Films that contain oxygen, calculated minimum direct gap and electron affinity

For 6 films that contain oxygen, the minimum direct gap and electron affinity below were calculated with HSE06+D3(BJ) using VASP 6.6.1. Before these calculations, each structure was relaxed with r2SCAN.

\begin{tabular}{lrrrr}
\hline
crystal & crystal structure & film & minimum direct gap (eV) & electron affinity (eV) \\
\hline
MgO(110) & zinc blende & 16.3 Å & 4.71 & 2.2 \\
InGaZnO4(11-20) & R3m & 6.6 Å & 3.31 & 4.1 \\
ZnPbO2(010) & P2\_1/m & 5.5 Å & 3.80 & 2.2 \\
ZnCdO2(11-20) & P3m1 & 10.1 Å & 2.02 & 4.6 \\
MgZnO2(10-10) & R-3m & 3.5 Å & 2.93 & 3.5 \\
CdO(110) & zinc blende & 7.2 Å & 1.74 & 4.8 \\
\hline
\end{tabular}

A larger electron affinity tends to go with a smaller minimum direct gap. Against this, InGaZnO4(11-20) has a larger electron affinity than MgZnO2(10-10) (4.1 eV against 3.5 eV) but a larger minimum direct gap (3.31 eV against 2.93 eV).